For 10 crystals that contain cerium, the table gives net spin moments per atom. The values come from HSE06 calculations that I run in VASP 6.6.1. I relaxed the crystal structures beforehand with PBEsol, a different method from the one behind these values. The column with the mean atomic mass needs no calculation beyond the formula.

\begin{tabular}{lrrr}
\hline
crystal & structure & mean atomic mass (u) & net moment per atom (μB) \\
\hline
CeZnSbO & P4/nmm & 86 & 0.25 \\
CeBiS2O & P4/nmm & 86 & 0.15 \\
CeH3C3O6 & R3m & 21 & 0.08 \\
Ce2AsICl2 & P4mm & 92 & 0.32 \\
LaCeCl6 & P-6 & 61 & 0.12 \\
CaCeSbO & P4/nmm & 79 & 0.25 \\
CeTe & rock salt & 134 & 0.54 \\
Ce2O3 & P-3m1 & 66 & 0.40 \\
CeB6 & Pm-3m & 29 & 0.15 \\
CeGaO3 & cubic perovskite & 52 & 0.20 \\
\hline
\end{tabular}

CeH3C3O6 has the smallest net spin moment per atom, 0.08 μB, and CeTe the largest, 0.54 μB. On the whole, the mean atomic mass rises with the net spin moment per atom: where the net spin moment per atom is larger, the mean atomic mass tends to be higher too. Ce2O3 and CeZnSbO go against this: Ce2O3 has the larger net spin moment per atom (0.40 μB against 0.25 μB), yet its mean atomic mass is lower, 66 u against 86 u.